# Crystals that contain indium: calculated formation energy, effective hole mass and band gap

For 11 crystals that contain indium, the formation energy, effective hole mass and band gap were calculated with r2SCAN using VASP 6.6.1, and the results are collected in the table below. The mean atomic mass column is taken from the formula rather than from the calculations.

```
crystal              mean atomic mass (u)  formation energy (eV/atom)  hole mass (mₑ)  band gap (eV)
In8As5P3 (Amm2)                      86.6                      -0.381             0.1            0.4
Ga2In3P5 (I-4m2)                     63.9                      -0.403             0.2            1.3
GaInAg2Se4 (P222_1)                  89.5                      -0.533             0.2            0.6
AlGaIn6N8 (Cm)                       56.1                      -0.352             0.2            0.7
Ga3InHg2Se8 (C2)                     96.9                      -0.594             0.3            1.2
ScAl4InN6 (C2/m)                     29.3                      -1.211             0.5            2.9
Y2Sc2AlInN6 (Cm)                     41.1                      -1.511             0.5            1.2
Sc2InBN4 (P3m1)                      33.9                      -0.878             0.6            1.3
ZnIn4CdS8 (F-43m)                    63.8                      -0.812             1.0            1.7
YSc3In4N8 (P3m1)                     49.7                      -1.000             2.0            1.3
ScInO3 (C2/m)                        41.6                      -2.794             2.7            3.5
```

Of the crystals listed, ScInO3 has the largest effective hole mass (2.7 mₑ) and In8As5P3 the smallest (0.1 mₑ). Crystals with a larger effective hole mass generally have a lower formation energy, although the trend is not without exceptions. The tendency does not hold for ZnIn4CdS8 and ScAl4InN6. The effective hole mass is 1.0 mₑ for ZnIn4CdS8 and 0.5 mₑ for ScAl4InN6, while the formation energy is -0.812 eV/atom and -1.211 eV/atom respectively, so the formation energy of ZnIn4CdS8 is higher. For the 5 entries that contain scandium, the mean effective hole mass comes to 1.3 mₑ. For all other entries it is 0.3 mₑ.

Whether each of these crystals can be made is not something this type of calculation can establish, and some exist only on paper.